## Density and elastic constant C12 of crystals of two elements

We report density and elastic constant C12 of 8 crystals of two elements, all computed with PBE using VASP 6.6.1.

| crystal | structure | density (g/cm³) | C12 (GPa) |
|---|---|---|---|
| FePt | CsCl type | 14.6 | 229.1 |
| TiPd3 | Cu3Au type | 10.1 | 137.1 |
| FeCo4 | I4/mmm | 8.8 | 67.2 |
| NbCu | NiAs type | 7.8 | 155.0 |
| PdS | P4_2/m | 6.5 | 88.2 |
| ZrSi | rock salt | 5.0 | 37.1 |
| LiCu | CsCl type | 4.6 | 51.2 |
| CdC6 | P6/mmm | 2.3 | 85.9 |

FePt has the highest density (14.6 g/cm³), CdC6 the lowest (2.3 g/cm³). Crystals with a higher density mostly have a higher elastic constant C12 as well. The trend does not hold for FeCo4 and PdS: with a higher density (8.8 g/cm³ against 6.5 g/cm³), FeCo4 has a lower elastic constant C12 (67.2 GPa against 88.2 GPa).

As PBE usually overestimates volumes slightly, the densities are likely slightly too low.